### Calculated minimum optical phonon frequency, elastic constant C13 and elastic constant C11 of crystals of three elements

We ran MACE-MPA-0 calculations in MACE for 13 crystals of three elements. The table shows the resulting minimum optical phonon frequency, elastic constant C13 and elastic constant C11.

```
crystal   structure  min. optical phonon at Γ (cm⁻¹)  C13 (GPa)  C11 (GPa)
Ba4PbO5        I4/m                           -223.1      43.42      119.5
MgIr4O8         R3m                             18.6      85.12      142.9
Zr2RuC     P6_3/mmc                             42.0      93.32      239.9
Ru4WMo3       P-6m2                             42.7     211.27      379.7
Al2PtIr      P4/mmm                             45.8     202.69      388.2
Ta5W5N12       P321                             48.1     180.02      400.1
TaCrC2         R-3m                             54.1     187.10      465.6
NbCo3Ru2       P3m1                             60.8     127.47      329.8
Be4InAu3         R3                             60.9     117.06      170.8
TiTa3Ru2     P4/mmm                             69.0     172.35      277.5
Ti2ZnPd      P4/mmm                            111.7     109.28      123.4
Sc2GaCo      P4/mmm                            115.8      67.61      140.2
AlFeCo2      P4/mmm                            190.5     135.38      294.4
```

There is no clear trend between elastic constant C13 and minimum optical phonon frequency among these crystals. For the 3 crystals that contain cobalt, the minimum optical phonon frequency averages 122.4 cm⁻¹. The remaining crystals average 27.0 cm⁻¹. Across the table, the minimum optical phonon frequency ranges from -223.1 cm⁻¹ for Ba4PbO5 to 190.5 cm⁻¹ for AlFeCo2.

Read negative frequencies in the table as imaginary ones. If one occurs, the structure is not stable in this form.